**Calculated maximum shift of a host atom and outward shift of the neighbours of gallium vacancies in crystals that contain arsenic**

Calculated with PBEsol in the unnamed code, the maximum shift of a host atom and outward shift of the neighbours of 8 gallium vacancies in crystals that contain arsenic are collected in the table below.

| crystal | crystal structure | defect | max. shift of a host atom (Å) | mean outward shift of neighbours (Å) |
|---|---|---|---|---|
| Ga2In3As3P2 | R3m | Ga vacancy (next to 1 As and 3 P), cell of 29 atoms | 2.07 | -0.6 |
| Ga3In3SbAs5 | P3m1 | Ga vacancy (site 2 of 3), cell of 35 atoms | 2.09 | -0.5 |
| Ga2In2Sb3As | Cm | Ga vacancy (next to 4 Sb), cell of 31 atoms | 0.57 | -0.4 |
| Ga2In3As5 | R3m | Ga vacancy (site 1 of 2), cell of 39 atoms | 0.79 | -0.3 |
| Al4Ga3AsP6 | R3m | Ga vacancy (next to 3 As and 1 P), cell of 55 atoms | 0.30 | -0.3 |
| Ga3AlAs4 | P-4m2 | Ga vacancy (site 2 of 2), +1% biaxial strain in the (001) plane, cell of 31 atoms | 0.24 | -0.2 |
| Al2GaAs3 | P3m1 | Ga vacancy, +1% biaxial strain in the (0001) plane, cell of 53 atoms | 0.31 | -0.2 |
| Ga2AsP | Pm | Ga vacancy (site 6 of 6), cell of 23 atoms | 0.21 | -0.1 |

The largest maximum shift of a host atom in the table belongs to the Ga vacancy in Ga3In3SbAs5 (2.09 Å), the smallest to the Ga vacancy in Ga2AsP (0.21 Å). Outward shift of the neighbours and maximum shift of a host atom tend to move in opposite directions here, with some exceptions. Compare the Ga vacancy in Ga3In3SbAs5 with the Ga vacancy in Ga2In3As3P2. The outward shift of the neighbours of the Ga vacancy in Ga3In3SbAs5 is larger (-0.5 Å against -0.6 Å), yet its maximum shift of a host atom (2.09 Å) is larger than that of the Ga vacancy in Ga2In3As3P2 (2.07 Å). Splitting the table, the 4 crystals that contain indium average 1.38 Å in maximum shift of a host atom, while the remaining ones average 0.27 Å.